### Crystals that contain potassium: formation energy, density, volume per atom and band gap

Here we look at 19 crystals that contain potassium. The table shows their formation energy, density, volume per atom and band gap. We calculated these values with LDA, using SIESTA.

| crystal | formation energy (eV/atom) | density (g/cm³) | volume per atom (Å³) | band gap (eV) |
|---|---|---|---|---|
| KTiSn2O6 (Amm2) | -2.072 | 3.7 | 18.7 | 0.0 |
| KCuF3 (cubic perovskite) | -2.407 | 4.4 | 12.2 | 0.0 |
| KTiSeO (Pmm2) | -1.768 | 3.4 | 22.3 | 0.0 |
| K2Mg2SbAs (Imma) | -0.711 | 3.2 | 27.7 | 1.3 |
| KNbO3 (Amm2) | -3.001 | 4.8 | 12.5 | 1.6 |
| KAg2Cl3 (Immm) | -1.114 | 4.6 | 21.8 | 1.6 |
| K2TaNbO6 (Fm-3m) | -3.159 | 6.0 | 12.3 | 1.7 |
| KTaO3 (cubic perovskite) | -3.169 | 7.2 | 12.3 | 2.0 |
| K8SiSn3O12 (Pm) | -2.068 | 3.9 | 15.7 | 2.4 |
| KLiTe (P4/nmm) | -1.171 | 3.5 | 27.6 | 2.6 |
| K2BaS2 (P-3m1) | -1.740 | 3.1 | 30.4 | 2.8 |
| KLiTa2O6 (R3) | -3.101 | 7.1 | 11.8 | 2.8 |
| KLi3Nb4O12 (R3) | -3.009 | 4.7 | 11.0 | 2.8 |
| K8Si3SnO12 (Pm) | -2.413 | 3.5 | 14.1 | 3.2 |
| KZnF3 (cubic perovskite) | -2.918 | 4.2 | 12.6 | 4.2 |
| KAlC2O6 (R-3) | -2.252 | 2.9 | 10.8 | 4.5 |
| Cs5KCl6 (C2/m) | -2.321 | 4.2 | 30.4 | 5.2 |
| K2MgF4 (I4/mmm) | -3.506 | 3.0 | 13.9 | 6.7 |
| KMgF3 (cubic perovskite) | -3.784 | 3.3 | 12.0 | 7.4 |

Look at KTiSeO and K2BaS2. They nearly share the same formation energy: -1.768 eV/atom against -1.740 eV/atom. But the volume per atom of KTiSeO is 22.3 Å³, while that of K2BaS2 is 30.4 Å³. There is a tendency in the table. Crystals with a higher formation energy generally show a larger volume per atom. It holds for most crystals, but not necessarily for all. Not every crystal follows this trend. Compare KAlC2O6 with K2MgF4. KAlC2O6 has the higher formation energy of the two, -2.252 eV/atom against -3.506 eV/atom. Yet its volume per atom is smaller, 10.8 Å³ against 13.9 Å³. Now split the table into two groups. 10 crystals contain oxygen. Their mean volume per atom is 14.2 Å³. The remaining crystals have a mean volume per atom of 21.0 Å³. A volume calculated with LDA is usually a bit smaller than the measured one. The density is then a bit too high.